### Results for point defects in crystals that contain oxygen: gap between filled and empty levels, distance to the site's neighbours and maximum atomic spin moment

This table contains 11 point defects in crystals that contain oxygen together with their gap between filled and empty levels, distance to the site's neighbours and maximum atomic spin moment. None of the values were taken from elsewhere, since I calculated all of them with PBEsol in VASP.

| crystal | crystal structure | defect | gap between filled and empty levels (eV) | mean distance to neighbours (Å) | max. spin moment of an atom (μB) |
|---|---|---|---|---|---|
| Zr3HfO8 | P-4m2 | 12.5% N | 0.00 | 2.16 | 0.510 |
| Si3GeO8 | Cmmm | Bi-doped, cell of 48 atoms | 0.00 | 2.10 | 0.236 |
| La2AlFeO6 | R-3 | Mg-doped, cell of 40 atoms | 0.00 | 2.01 | 1.149 |
| BaSrTi2O6 | P4mm | Fe-doped, cell of 40 atoms | 0.11 | 1.92 | 1.628 |
| Ga2O3 | C2/m | 16.7% N | 0.12 | 1.93 | 0.555 |
| ScAl3O6 | R3 | 16.7% N | 0.21 | 2.00 | 0.498 |
| Co3O4 | Fd-3m | Mg-doped, cell of 28 atoms | 0.24 | 1.95 | 2.217 |
| VZn2AsO7 | Cm | N-doped, cell of 33 atoms | 0.36 | 1.82 | 0.495 |
| Al2SiO5 | Pnma | N-doped, cell of 32 atoms | 1.07 | 1.71 | 0.516 |
| MgCO3 | R-3c | N-doped, cell of 30 atoms | 1.09 | 1.31 | 0.536 |
| Cs3TaO8 | I-42m | N-doped, cell of 24 atoms | 1.25 | 1.37 | 0.432 |

Crystals with a larger distance to the site's neighbours mostly have a smaller gap between filled and empty levels, though this is a tendency and not a strict rule. I noticed at least one case that does not fit. With 2.00 Å, the distance to the site's neighbours of ScAl3O6 with 16.7% N is larger than the 1.92 Å of Fe-doped BaSrTi2O6, but the gap between filled and empty levels of ScAl3O6 with 16.7% N is larger, at 0.21 eV against 0.11 eV.